For 11 point defects in crystals that contain tin we calculated the distance to the site's neighbours, density of states near the Fermi level and change in volume per atom with PBEsol in the unnamed plane-wave code, and the results are in the table below.

| crystal | crystal structure | defect | mean distance to neighbours (Å) | DOS within 0.4 eV of the Fermi level (states/eV per atom) | change in volume (%) |
|---|---|---|---|---|---|
| CuAuSn2 | P312 | 16.7% Ag | 2.8344 | 0.353 | 1.617 |
| Ni3Sn3Bi | Cm | 16.7% Cu | 2.7176 | 0.428 | 1.478 |
| Si2Ge2SnC | Cm | 25% Bi | 2.3481 | 0.231 | 1.385 |
| Cu3Sn | P6_3/mmc | 8.33% Mn | 2.6967 | 0.327 | 0.578 |
| Si7Ge2SnC6 | Pm | P-doped, cell of 32 atoms | 1.8876 | 0.133 | 0.049 |
| SiSn2Pb | P2_1/m | Sb-doped, cell of 32 atoms | 2.8228 | 0.172 | 0.043 |
| SiGe2Sn | Pmn2_1 | In-doped, cell of 32 atoms | 2.6016 | 0.097 | -0.221 |
| Si5Sn | P-3m1 | 10% P | 2.3319 | 0.157 | -0.956 |
| GeSn2Te4 | P-1 | Al-doped, cell of 35 atoms | 2.8600 | 0.369 | -1.017 |
| SnP | rock salt | Al-doped, cell of 32 atoms | 2.6215 | 0.318 | -1.459 |
| In3Cu2Au2Sn | P3m1 | 12.5% Ni | 2.6272 | 0.382 | -1.465 |

- CuAuSn2 with 16.7% Ag comes out with the largest change in volume per atom, at 1.617 %, while In3Cu2Au2Sn with 12.5% Ni has the smallest change in volume per atom, at -1.465 %.
- For these crystals, knowing the distance to the site's neighbours tells you little about the change in volume per atom.
- Compare CuAuSn2 with 16.7% Ag and Al-doped GeSn2Te4. Their distances to the site's neighbours are close, 2.8344 Å and 2.8600 Å, while their changes in volume per atom are clearly apart, 1.617 % and -1.017 %.